Mean nearest-neighbour distance and density of crystals of three elements

The mean nearest-neighbour distance and density listed here for 12 crystals of three elements are calculated values. We obtained them with MS-PBEl in VASP. The column with the mean atomic mass was not calculated. It is simply worked out from the chemical formula.

```
crystal,structure,mean atomic mass (u),mean nearest-neighbour distance (Å),density (g/cm³)
Si2N2O,Cmc2_1,20.0,1.672,2.75
TiSiO4,I-4m2,23.3,1.807,3.78
TiGeO4,I-4m2,30.7,1.907,4.54
Nb2NiSi2,Immm,60.1,2.417,7.07
Ti2WSi2,P4/mbm,67.1,2.471,7.56
MgSiSe3,R-3,57.9,2.503,4.47
Ti2TaSi2,P4/mbm,66.6,2.503,7.23
Nb2SeS,Pmm2,74.2,2.531,7.41
ZrNiGe,half-Heusler,74.2,2.534,7.38
CuPt4Ir,I422,172.7,2.541,19.24
NaScS2,R-3m,33.0,2.685,2.66
CdPbS2,P4/mmm,95.9,2.879,6.66
```

As a rule, the mean atomic mass is higher where the mean nearest-neighbour distance is larger. This is a tendency, not a strict law. NaScS2 and Ti2WSi2 are an example where the tendency fails: the mean nearest-neighbour distance of NaScS2 is larger (2.685 Å against 2.471 Å), and still its mean atomic mass, 33.0 u, is lower than the 67.1 u found for Ti2WSi2.